# Crystals that contain aluminium: Young's modulus, transverse speed of sound, effective electron mass and elastic constant C44

Below are Young's modulus, transverse speed of sound, effective electron mass and elastic constant C44 of 6 crystals that contain aluminium. We calculated them with SIESTA at the PBEsol level.

| crystal | structure | Young's modulus (GPa) | transverse speed of sound (km/s) | electron mass (mₑ) | C44 (GPa) |
|---|---|---|---|---|---|
| AlIn2P3 | I-4m2 | 91.8 | 2.98 | 0.12 | 46.76 |
| Al3CuP2Se2 | P-4m2 | 88.1 | 3.08 | 0.40 | 41.86 |
| Al4SbAs3 | P-43m | 91.4 | 3.10 | 0.14 | 46.70 |
| AlInO3 | R-3c | 241.5 | 3.85 | 0.27 | 103.03 |
| AlP | zinc blende | 115.5 | 4.42 | 0.31 | 58.94 |
| Sc2AlGaO6 | P-6m2 | 238.7 | 4.58 | 0.55 | 115.34 |

Of all entries, Sc2AlGaO6 has the largest effective electron mass, 0.55 mₑ. AlIn2P3 has the smallest one, 0.12 mₑ. Crystals with a larger effective electron mass mostly have a higher transverse speed of sound as well. The tendency does not hold for Al3CuP2Se2 compared with AlInO3. Al3CuP2Se2 has the larger effective electron mass, 0.40 mₑ against 0.27 mₑ. Its transverse speed of sound of 3.08 km/s is still lower than the 3.85 km/s of AlInO3.